### Calculated electron affinity and minimum direct gap of films with (010) faces that contain oxygen

This table summarises the electron affinity and minimum direct gap of 11 films with (010) faces that contain oxygen. The values are not measured but were calculated with PBE in SIESTA. Prior to these calculations, all structures were relaxed with PBEsol.

<table>
<tr><th>crystal</th><th>crystal structure</th><th>film</th><th>electron affinity (eV)</th><th>minimum direct gap (eV)</th></tr>
<tr><td>YTaO4(010)</td><td>P2/c</td><td>10.8 Å</td><td>3.28</td><td>4.2</td></tr>
<tr><td>HfGeO4(010)</td><td>P2_1/m</td><td>7.8 Å</td><td>3.06</td><td>4.1</td></tr>
<tr><td>YNbO4(010)</td><td>C2/c</td><td>16.4 Å</td><td>3.57</td><td>3.3</td></tr>
<tr><td>La3YO6(010)</td><td>Cm</td><td>5.8 Å</td><td>0.47</td><td>3.1</td></tr>
<tr><td>TaNbO5(010)</td><td>P2_1/m</td><td>7.7 Å</td><td>3.99</td><td>2.9</td></tr>
<tr><td>SiGeO4(010)</td><td>Cmmm</td><td>12.3 Å</td><td>5.50</td><td>2.3</td></tr>
<tr><td>Ga2SiGeO7(010)</td><td>Cm</td><td>4.1 Å</td><td>4.39</td><td>1.8</td></tr>
<tr><td>GeSnO4(010)</td><td>P2_1/c</td><td>4.9 Å</td><td>6.17</td><td>1.3</td></tr>
<tr><td>ZrGeO4(010)</td><td>Cmmm</td><td>16.7 Å</td><td>6.12</td><td>0.9</td></tr>
<tr><td>AlIn2Cu3O6(010)</td><td>C2/m</td><td>4.7 Å</td><td>3.81</td><td>0.5</td></tr>
<tr><td>Au2O3(010)</td><td>Fdd2</td><td>9.6 Å</td><td>6.13</td><td>0.2</td></tr>
</table>

- Of the crystals listed, GeSnO4(010) has the largest electron affinity, at 6.17 eV, and La3YO6(010) the smallest electron affinity, at 0.47 eV.
- In general, the electron affinity decreases as the minimum direct gap increases, although the correspondence is not strict.
- SiGeO4(010) departs from this tendency. Its minimum direct gap is larger than that of AlIn2Cu3O6(010) (2.3 eV against 0.5 eV), yet its electron affinity is larger (5.50 eV against 3.81 eV).
- Of the crystals in the table, 3 contain yttrium. Their mean electron affinity is 2.44 eV, while that of the remaining crystals is 4.90 eV.